Listed below are the band gaps of 9 crystals that contain potassium. The numbers come from calculations with SCAN as the method and VASP 6.6.1 as the code. All calculations start from structures that were relaxed earlier with PBEsol. The column of mean atomic mass comes from the formula, not from the calculations.

```
crystal           structure  mean atomic mass (u)  band gap (eV)
KCuMoN2               P-4m2                 45.32          0.000
KFe2Sb2              I4/mmm                 78.86          0.000
K4PbP2                 R-3m                 60.79          0.000
KCuF3      cubic perovskite                 31.93          0.000
K4NiPdAs4              C2/m                 62.12          0.526
K4HgP2                 R-3m                 59.85          1.335
KLaTiO4              P4/nmm                 41.41          2.928
K2AlTlBr6             Fm-3m                 78.90          3.006
KLiTe                P4/nmm                 57.88          3.184
```

For this set of crystals, knowing the mean atomic mass says little about the band gap. Close agreement in mean atomic mass between KFe2Sb2 and K2AlTlBr6, at 78.86 u and 78.90 u, is not matched in band gap, which comes to 0.000 eV and 3.006 eV respectively.

Calculations of this kind do not show whether all of these crystals can be made, and some of them exist only on paper.